## Crystals that contain sulfur and their band gap and volume per atom

For 12 crystals that contain sulfur, this entry gives band gap and volume per atom as obtained from LDA calculations in SIESTA 5.4.2.

| crystal | structure | band gap (eV) | volume per atom (Å³) |
|---|---|---|---|
| Mg2Zn2Te3S | Pmm2 | 1.18 | 27.6 |
| GaInSeS | P-6m2 | 0.65 | 24.2 |
| Zn5CdTe3S3 | P3m1 | 0.00 | 24.1 |
| Ge3SnSe3S | Pm | 0.45 | 22.5 |
| WTeS | P6_3mc | 0.34 | 20.1 |
| NbInS4 | R-3m | 0.00 | 19.4 |
| CaCuS2 | P4/mmm | 0.00 | 18.7 |
| W4Se5S3 | P3m1 | 0.60 | 18.5 |
| ReW2MoS8 | Pm | 0.00 | 17.2 |
| Y2Ni3S2 | R-3m | 0.00 | 15.8 |
| NaHS | Pbcm | 3.07 | 15.3 |
| FeS2 | Pnnm | 0.87 | 12.9 |

Across these crystals, band gaps and volumes per atom vary without evident connection.